### Crystals of two elements, density of states near the Fermi level and degree of spin polarisation near the Fermi level

Calculated values, LAK in VASP: density of states near the Fermi level and degree of spin polarisation near the Fermi level for 9 crystals of two elements, one row per crystal. Before these runs, the structures were relaxed with PBE. Unlike the other columns, the mean atomic mass is not computed but read off the formula.

```
crystal   structure  mean atomic mass (u)  DOS within 0.2 eV of the Fermi level (states/eV per atom)  degree of spin polarisation (%)
MnSi          P2_13                 41.51                                                        0.3                             44.4
CaNi5        P6/mmm                 55.59                                                        0.9                             72.0
Fe3Co    Cu3Au type                 56.62                                                        0.9                             69.0
FeNi2        I4/mmm                 57.74                                                        0.6                             57.5
MnNi4        I4/mmm                 57.94                                                        0.8                             63.6
GdCo5        P6/mmm                 75.32                                                        1.2                             69.3
Ni3Au    Cu3Au type                 93.26                                                        1.2                             78.4
TbS       rock salt                 95.50                                                        1.0                             61.8
NiPt       I4_1/amd                126.89                                                        0.9                             71.3
```

On the whole the degree of spin polarisation near the Fermi level goes up with the density of states near the Fermi level, with some exceptions. GdCo5 and CaNi5 do not fit the trend: density of states near the Fermi level 1.2 states/eV per atom against 0.9 states/eV per atom, yet degree of spin polarisation near the Fermi level 69.3 % against 72.0 %, so the degree of spin polarisation near the Fermi level of GdCo5 is lower.

The same kind of break shows up for TbS and Fe3Co. With 1.0 states/eV per atom, TbS has a higher density of states near the Fermi level than Fe3Co with 0.9 states/eV per atom, but TbS ends up with the lower degree of spin polarisation near the Fermi level, 61.8 % versus 69.0 %. The degree of spin polarisation near the Fermi level of Ni3Au, 78.4 %, is the highest degree of spin polarisation near the Fermi level here, while that of MnSi, 44.4 %, is the lowest degree of spin polarisation near the Fermi level.